Calculated density of states near the Fermi level and maximum atomic spin moment of crystals that contain manganese

For 8 crystals that contain manganese, the density of states near the Fermi level and maximum atomic spin moment were computed with PBE, using VASP. The results are given in the table. Structural relaxation was done beforehand with PBEsol. Keep in mind that the mean atomic mass is taken from the formula and is not an outcome of the calculations.

```
crystal             DOS within 0.2 eV of the Fermi level (states/eV per atom)  max. spin moment of an atom (μB)  mean atomic mass (u)
Mn2PBr (R-3m)                                                             0.6                              2.74                  55.2
MnCoNi6 (P4/mmm)                                                          1.1                              3.27                  58.3
Mn4Zn5Ni (Cmmm)                                                           0.6                              2.73                  60.5
MnAs (Pnma)                                                               0.6                              1.74                  64.9
TaMnC2 (Amm2)                                                             0.5                              0.91                  65.0
MnGaPt (P6_3/mmc)                                                         0.6                              3.29                 106.6
MnFe4Pt5 (P2/m)                                                           0.7                              3.48                 125.4
MnPt3 (Cu3Au type)                                                        0.8                              3.70                 160.0
```

MnPt3 has the largest maximum atomic spin moment in the table (3.70 μB), and TaMnC2 the smallest (0.91 μB). The maximum atomic spin moment and the density of states near the Fermi level tend to go together in this table: a larger maximum atomic spin moment usually comes with a higher density of states near the Fermi level. The trend does not hold for MnFe4Pt5 and MnCoNi6. The maximum atomic spin moment is 3.48 μB for MnFe4Pt5 and 3.27 μB for MnCoNi6, while the density of states near the Fermi level is 0.7 states/eV per atom and 1.1 states/eV per atom respectively, so the density of states near the Fermi level of MnFe4Pt5 is lower. The 3 crystals that contain platinum have a mean maximum atomic spin moment of 3.49 μB, compared with 2.28 μB for the others. Although the maximum atomic spin moment of MnCoNi6 (3.27 μB) is close to that of MnGaPt (3.29 μB), their densities of states near the Fermi level differ clearly, at 1.1 states/eV per atom and 0.6 states/eV per atom.